The table lists the outward shift of the neighbours, density of states near the Fermi level and maximum shift of a host atom of 18 point defects in crystals that contain magnesium. All values were calculated with PBEsol in VASP 6.6.1.

<table>
<tr><th>crystal</th><th>crystal structure</th><th>defect</th><th>mean outward shift of neighbours (Å)</th><th>DOS within 0.4 eV of the Fermi level (states/eV per atom)</th><th>max. shift of a host atom (Å)</th></tr>
<tr><td>MgAg3</td><td>I4/mmm</td><td>Ag vacancy (site 2 of 2), cell of 31 atoms</td><td>-0.03</td><td>0.3</td><td>0.09</td></tr>
<tr><td>MgPd5P</td><td>P4/mmm</td><td>Mg-on-Pd antisite (12-fold site), cell of 28 atoms</td><td>0.02</td><td>0.2</td><td>0.12</td></tr>
<tr><td>MgCu2</td><td>cubic Laves</td><td>Mg-on-Cu antisite, cell of 24 atoms</td><td>0.05</td><td>0.4</td><td>0.08</td></tr>
<tr><td>LiMg2Pt</td><td>Heusler</td><td>Li vacancy, cell of 31 atoms</td><td>-0.10</td><td>0.3</td><td>0.10</td></tr>
<tr><td>MgZrInC</td><td>P-6m2</td><td>Mg-on-In antisite (next to 6 In and 6 Zr), cell of 32 atoms</td><td>0.01</td><td>0.4</td><td>0.03</td></tr>
<tr><td>MgW</td><td>Cmmm</td><td>Mg vacancy, −1.5% biaxial strain in the (001) plane, cell of 35 atoms</td><td>-0.09</td><td>0.6</td><td>0.41</td></tr>
<tr><td>MgSiAs2</td><td>R-3m</td><td>Mg vacancy, cell of 51 atoms</td><td>0.04</td><td>0.4</td><td>0.09</td></tr>
<tr><td>MgZrHf2</td><td>Pmm2</td><td>Zr-on-Hf antisite (site 3 of 4), cell of 24 atoms</td><td>0.01</td><td>1.0</td><td>0.01</td></tr>
<tr><td>Mg2Pb</td><td>CdI2 type</td><td>Mg-on-Pb antisite, cell of 27 atoms</td><td>-0.04</td><td>0.4</td><td>0.06</td></tr>
<tr><td>LaMgNi4</td><td>F-43m</td><td>Mg vacancy, cell of 23 atoms</td><td>0.01</td><td>0.9</td><td>0.34</td></tr>
<tr><td>Li2Mg3As2Se</td><td>P4/mmm</td><td>Mg vacancy (6-fold site), cell of 31 atoms</td><td>0.14</td><td>0.4</td><td>0.30</td></tr>
<tr><td>Mg2ZnHgO4</td><td>P4/mmm</td><td>Zn-on-Mg antisite, cell of 32 atoms</td><td>0.01</td><td>0.1</td><td>0.16</td></tr>
<tr><td>MgSnS2</td><td>Pmmm</td><td>S vacancy (next to 6 Mg), cell of 23 atoms</td><td>0.22</td><td>0.1</td><td>1.05</td></tr>
<tr><td>MgAl2</td><td>cubic Laves</td><td>Al vacancy, cell of 47 atoms</td><td>-0.10</td><td>0.4</td><td>0.11</td></tr>
<tr><td>YMg</td><td>P-6m2</td><td>Y vacancy (next to 3 Mg and 9 Y), cell of 23 atoms</td><td>-0.01</td><td>1.0</td><td>1.02</td></tr>
<tr><td>MgZn2</td><td>cubic Laves</td><td>Zn vacancy, cell of 23 atoms</td><td>-0.08</td><td>0.3</td><td>0.08</td></tr>
<tr><td>Mg10InAs</td><td>Amm2</td><td>As-on-Mg antisite (site 3 of 7), cell of 36 atoms</td><td>-0.03</td><td>0.4</td><td>0.40</td></tr>
<tr><td>MgPd</td><td>CsCl type</td><td>Pd-on-Mg antisite, cell of 32 atoms</td><td>0.03</td><td>0.4</td><td>0.07</td></tr>
</table>

There is no clear trend between outward shift of the neighbours and density of states near the Fermi level in this set of crystals.